The values of band gap, ionisation energy and electron affinity shown here for 10 films with (110) faces come from RPBE calculations carried out in PySCF. The geometries used here come from an earlier relaxation with PBEsol.

```
crystal,crystal structure,film,band gap (eV),ionisation energy (eV),electron affinity (eV)
AlSb(110),zinc blende,13.1 Å,0.707,4.886,4.18
CdSe(110),zinc blende,12.9 Å,1.368,5.546,4.18
InP(110),–,"8 Å, P at the surface",1.412,5.184,3.77
In2SbP(110),–,"8 Å, Sb at the surface",0.604,4.114,3.51
ZnSe(110),–,"8 Å, Se at the surface",2.157,5.537,3.38
LiAgCl2(110),P4/mmm,13.3 Å,1.412,4.790,3.38
Zn2TeSe(110),–,"8 Å, Te at the surface",1.942,4.914,2.97
LiI(110),rock salt,8.4 Å,3.820,5.866,2.05
EuS(110),rock salt,4.0 Å,1.157,2.840,1.68
Cs3I2Br(110),P4/mmm,9.4 Å,3.670,4.922,1.25
```

A higher ionisation energy tends to go with a larger band gap, although not in every case. This does not hold for CdSe(110) and Zn2TeSe(110). The ionisation energy of CdSe(110) is higher (5.546 eV against 4.914 eV), but its band gap of 1.368 eV is smaller than the 1.942 eV of Zn2TeSe(110). The ionisation energy ranges from 2.840 eV for EuS(110) up to 5.866 eV for LiI(110). Zn2TeSe(110) and Cs3I2Br(110) have almost the same ionisation energy (4.914 eV and 4.922 eV), but their band gap differs clearly: 1.942 eV against 3.670 eV.